# Table of volume per atom, band gap and density for crystals that contain arsenic

For 14 crystals that contain arsenic, volume per atom, band gap and density were calculated with r2SCAN in VASP and are given in the table.

| crystal | volume per atom (Å³) | band gap (eV) | density (g/cm³) |
|---|---|---|---|
| Al3Ga3AsP5 (Cm) | 20.752 | 1.84 | 3.467 |
| SiGeAs2O (P2_1) | 20.984 | 1.16 | 4.219 |
| MgSnAs2 (R3m) | 27.701 | 0.00 | 4.389 |
| MgAs4 (P2_1/c) | 23.402 | 0.34 | 4.598 |
| Al2Ga5InAs8 (Cm) | 23.441 | 1.09 | 4.944 |
| Ga5As4P (R3m) | 22.210 | 1.13 | 5.079 |
| Ga3InAs4 (I-42m) | 24.109 | 0.61 | 5.370 |
| Ga3In2As5 (Cm) | 24.936 | 0.42 | 5.417 |
| GaInBiAs (Cm) | 30.136 | 0.00 | 6.453 |
| Ag3AsO4 (P-43n) | 14.498 | 0.00 | 6.622 |
| Ba2Pd4BiAs3 (I4mm) | 23.805 | 0.00 | 7.911 |
| Ag3As (Pmm2) | 17.867 | 0.00 | 9.259 |
| CoRhAs (P-62m) | 13.890 | 0.00 | 9.435 |
| Hf3As4 (I-43d) | 18.959 | 0.00 | 10.450 |

In most pairs of crystals, the one with the larger band gap had the lower density. Against this tendency, Ga3In2As5 had a larger band gap than MgSnAs2 (0.42 eV and 0.00 eV) but a higher density (5.417 g/cm³ and 4.389 g/cm³). At the top of the range in density stood Hf3As4 with 10.450 g/cm³, and at the bottom Al3Ga3AsP5 with 3.467 g/cm³.